Using VASP 6.6.1 with PBE, the distance to the site's neighbours and substitution energy were calculated for 9 nitrogen-doped crystals that contain oxygen, and the results are collected below.

```
crystal    crystal structure                                                              defect  mean distance to neighbours (Å)  substitution energy (eV)
LiO2                    Pnnm                                           N-doped, cell of 24 atoms                           1.2112                     0.806
Cu2O                    Cmme  N-doped, +2.4% biaxial strain in the (110) plane, cell of 24 atoms                           1.8235                     2.484
TaNb3O8                 Cmmm                                           N-doped, cell of 24 atoms                           2.0080                     2.502
MnO2                  P4_2nm                                           N-doped, cell of 36 atoms                           1.8660                     3.415
Cd2SnO4                 Imma                                           N-doped, cell of 28 atoms                           2.2003                     4.503
TaAlPb2O6             P4/mmm                                           N-doped, cell of 30 atoms                           2.0255                     4.971
ZrTiPb2O6               Pmm2                                           N-doped, cell of 30 atoms                           2.1928                     5.029
MgZnO2                 P-6m2                                           N-doped, cell of 32 atoms                           2.0738                     5.231
Mg3ZnO4                Pm-3m                                           N-doped, cell of 32 atoms                           2.1413                     5.975
```

In general, the substitution energy is higher where the distance to the site's neighbours is larger, although the trend is not strict. The tendency does not hold for N-doped Cd2SnO4 compared with N-doped MgZnO2. Although the distance to the site's neighbours of N-doped Cd2SnO4 is larger, 2.2003 Å as opposed to 2.0738 Å, its substitution energy of 4.503 eV is lower than the 5.231 eV of N-doped MgZnO2. The highest substitution energy in the table belongs to N-doped Mg3ZnO4 (5.975 eV). The lowest belongs to N-doped LiO2 (0.806 eV). N-doped TaNb3O8 (distance to the site's neighbours 2.0080 Å, substitution energy 2.502 eV) and N-doped TaAlPb2O6 (distance to the site's neighbours 2.0255 Å, substitution energy 4.971 eV) are nearly matched in the first property and distinct in the second.

The defects considered are neutral. Their energies are given for exchange of atoms with the pure elements.